## Crystals of three elements and their elastic constant C33 and shear modulus

For 11 crystals of three elements, the elastic constant C33 and shear modulus were calculated with r2SCAN+D4, using VASP. The results are given in the following table.

```
crystal          C33 (GPa)  shear modulus (GPa)
CsCdSb (P4/nmm)         30                 9.84
K4SeS (R-3m)            31                 9.24
KCdSb (P4/nmm)          40                14.00
K2IBr (P4/mmm)          41                 8.46
CdH2O2 (P-3m1)          63                26.59
Mg4Te3Se (P3m1)         66                14.05
MgHgTe2 (P3m1)          67                13.05
MgHgSe2 (P3m1)          81                14.73
In2AsP (R-3m)          117                35.96
GaAlSb2 (P3m1)         124                32.80
GaAlAs2 (P3m1)         173                45.18
```

The elastic constant C33 was highest for GaAlAs2, at 173 GPa, and lowest for CsCdSb, at 30 GPa. In most cases, a higher shear modulus was accompanied by a higher elastic constant C33. An exception to this tendency was CsCdSb: its shear modulus was higher than that of K2IBr (9.84 GPa against 8.46 GPa), yet its elastic constant C33 was lower (30 GPa against 41 GPa).